None of the values in this table are measured. The mean nearest-neighbour distance and band gap of these 13 crystals that contain scandium come from r2SCAN calculations carried out in VASP. One column is not a result of the calculations at all: the mean atomic mass is given by the formula.

```
crystal     structure  mean nearest-neighbour distance (Å)  mean atomic mass (u)  band gap (eV)
Sc2CuAu        P4/mmm                               2.8770                    88            0.0
ScZn2Ge2       I4/mmm                               2.6145                    64            0.0
ScTaGa2Pd2     Pmc2_1                               2.5957                    96            0.0
Sc3GaSi         Pm-3m                               2.6841                    47            0.0
ScAl2GaP4      P4/mmm                               2.5210                    37            0.0
ScZr3B2C4        Amm2                               1.8047                    39            0.0
Y2ScGaN4           Cm                               2.1803                    44            1.2
Sc2GaN3      P6_3/mmc                               2.0950                    34            1.9
Sc2GaInN4          Pm                               2.0368                    41            2.0
Sc3GaN4         P-43m                               2.0413                    33            2.4
ScGa2InO6       P-3m1                               1.9820                    40            2.8
ScGaO3           R-3c                               1.8685                    33            3.8
Y3ScO6         Cmc2_1                               2.1351                    41            4.3
```

The largest mean nearest-neighbour distance in the table belongs to Sc2CuAu, at 2.8770 Å, and the smallest to ScZr3B2C4, at 1.8047 Å. On the whole, mean nearest-neighbour distance and mean atomic mass move in the same direction here. Crystals with a larger mean nearest-neighbour distance mostly show a higher mean atomic mass. A counterexample is ScAl2GaP4, which has a larger mean nearest-neighbour distance than Sc2GaInN4 (2.5210 Å against 2.0368 Å) and still a mean atomic mass that is lower (37 u against 41 u). Here is a further case. Compare Sc3GaN4, whose mean nearest-neighbour distance is 2.0413 Å, with ScZr3B2C4, whose mean nearest-neighbour distance is 1.8047 Å. Although Sc3GaN4 has the larger mean nearest-neighbour distance, its mean atomic mass of 33 u is lower than the 39 u found for ScZr3B2C4.